Using rVV10 in the unnamed code, we computed the mean nearest-neighbour distance, shear modulus and bulk modulus of 9 crystals that contain selenium. The table summarizes these results.

<table>
<tr><th>crystal</th><th>mean nearest-neighbour distance (Å)</th><th>shear modulus (GPa)</th><th>bulk modulus (GPa)</th></tr>
<tr><td>Se2C (Cmce)</td><td>1.717</td><td>3.49</td><td>10</td></tr>
<tr><td>GePb3Se4 (R-3m)</td><td>2.733</td><td>13.18</td><td>27</td></tr>
<tr><td>Ge3PbSe4 (Pm)</td><td>2.637</td><td>15.72</td><td>29</td></tr>
<tr><td>TiSeS (P6_3mc)</td><td>2.483</td><td>20.35</td><td>39</td></tr>
<tr><td>SnSb2Te2Se2 (R3m)</td><td>2.983</td><td>20.52</td><td>36</td></tr>
<tr><td>Bi5SbTe3Se3 (P3m1)</td><td>3.069</td><td>20.71</td><td>37</td></tr>
<tr><td>ZrTiSe2S2 (P3m1)</td><td>2.564</td><td>22.38</td><td>37</td></tr>
<tr><td>BiSbSe2S (P2/m)</td><td>2.872</td><td>22.47</td><td>39</td></tr>
<tr><td>W2Te3Se (P-6m2)</td><td>2.722</td><td>30.18</td><td>43</td></tr>
</table>

We observe a positive trend between the shear modulus and the bulk modulus. Exceptions may occur. Bi5SbTe3Se3 and TiSeS run against this trend. Bi5SbTe3Se3 has the higher shear modulus (20.71 GPa against 20.35 GPa). Yet its bulk modulus is lower (37 GPa against 39 GPa).